The table lists electron affinity, minimum direct gap and surface energy for 10 films with (11-20) faces. All values were calculated with PBE in VASP.

```
crystal             crystal structure    film  electron affinity (eV)  minimum direct gap (eV)  surface energy (J/m²)
GaAl3N4(11-20)                   R-3m   5.8 Å                     4.4                    0.269                  2.508
SiPbC2(11-20)                  P6_3mc   3.4 Å                     4.2                    0.661                  0.867
AlGaAg2O4(11-20)                P-3m1   6.0 Å                     4.4                    1.264                  0.768
AlGa2As2P(11-20)                 P3m1   6.0 Å                     4.8                    0.628                  0.693
Al2In3As2P3(11-20)                R3m   8.3 Å                     3.9                    1.383                  0.554
Al2PN(11-20)                     P3m1   7.0 Å                     3.8                    1.531                  0.346
RbKGeF6(11-20)                   P3m1  11.7 Å                     2.5                    5.306                  0.281
CdZnS2(11-20)                     R3m   4.0 Å                     3.7                    2.397                  0.255
Cd2SeS(11-20)                     R3m   4.3 Å                     3.9                    1.997                  0.235
Zn2TeSe(11-20)                   P3m1   6.3 Å                     3.6                    2.053                  0.214
```

A tendency is seen: as the minimum direct gap rises, the surface energy mostly falls. Against this trend, the surface energy of RbKGeF6(11-20) (0.281 J/m²) is higher than that of Cd2SeS(11-20) (0.235 J/m²), even though the minimum direct gap of RbKGeF6(11-20) (5.306 eV) is larger than that of Cd2SeS(11-20) (1.997 eV). The highest surface energy is found for GaAl3N4(11-20) (2.508 J/m²), the lowest for Zn2TeSe(11-20) (0.214 J/m²). The mean surface energy is 1.323 J/m² for the 3 crystals that contain gallium and 0.393 J/m² for all others.